Comparing change in volume per atom, substitution energy and distance to the site's neighbours across tellurium-doped crystals that contain chlorine

Here we look at 8 tellurium-doped crystals that contain chlorine. Their change in volume per atom, substitution energy and distance to the site's neighbours were calculated with PET-OMat-S+D3(BJ), using UPET 0.3.1, and are given in the table.

```
crystal,crystal structure,defect,change in volume (%),substitution energy (eV),mean distance to neighbours (Å)
KCl,rock salt,"Te-doped, cell of 32 atoms",3.16,3.99,3.2934
CaCl2,Pnnm,"Te-doped, cell of 24 atoms",2.47,3.91,3.0405
Cs2YAgCl6,Fm-3m,"Te-doped, cell of 30 atoms",2.18,3.48,2.8544
MgCl2,P4_2/mnm,"Te-doped, −1% biaxial strain in the (001) plane, cell of 24 atoms",2.17,3.93,2.7255
Na2HCl,R-3m,"Te-doped, −0.8% biaxial strain in the (0001) plane, cell of 28 atoms",1.77,4.07,2.9042
Cs2AgSbCl6,Fm-3m,"Te-doped, cell of 30 atoms",1.46,2.91,2.7555
Ti2BrN2Cl,Pmm2,"Te-doped, cell of 24 atoms",1.21,2.51,2.7386
CsICl2,R-3m,"Te-doped, cell of 32 atoms",-0.33,1.32,2.5709
```

Of all the crystals in the table, Te-doped Na2HCl has the highest substitution energy (4.07 eV) and Te-doped CsICl2 the lowest (1.32 eV). Crystals with a higher substitution energy mostly also have a larger change in volume per atom. One case that goes against this is Te-doped Na2HCl compared with Te-doped CaCl2. With a substitution energy of 4.07 eV against 3.91 eV, Te-doped Na2HCl has the higher substitution energy, but its change in volume per atom of 1.77 % is smaller than the 2.47 % of Te-doped CaCl2. For the 3 crystals in the table that contain caesium, the mean substitution energy comes to 2.57 eV. For all the others it is 3.68 eV.